Mean nearest-neighbour distance and surface energy of films with (110) faces

This memo covers 11 films with (110) faces. For each one the table gives the mean nearest-neighbour distance and surface energy, calculated with PET-OMat-S in UPET 0.3.1.

```
crystal,crystal structure,film,mean nearest-neighbour distance (Å),surface energy (J/m²)
AlCo(110),CsCl type,10.1 Å,2.44,2.087
ScCoTe(110),half-Heusler,8.4 Å,2.51,1.077
Cs2Ni3Se4(110),Fmmm,5.4 Å,2.54,0.510
CoNi(110),P4/mmm,5.1 Å,2.43,2.527
Sc2InN3(110),I4/mmm,4.6 Å,2.18,0.913
LiAl(110),Fd-3m,6.7 Å,2.71,0.732
GaCoAgAu(110),P4mm,6.1 Å,2.55,0.933
TiSnS4(110),Imma,5.0 Å,2.36,0.247
GaCo(110),CsCl type,16.3 Å,2.47,1.328
MnO(110),rock salt,7.9 Å,2.16,1.387
Ba2CaOsO6(110),Fm-3m,9.0 Å,2.15,0.911
```

The mean nearest-neighbour distance ranges from 2.15 Å for Ba2CaOsO6(110) to 2.71 Å for LiAl(110). I see no clear relation between mean nearest-neighbour distance and surface energy in this table.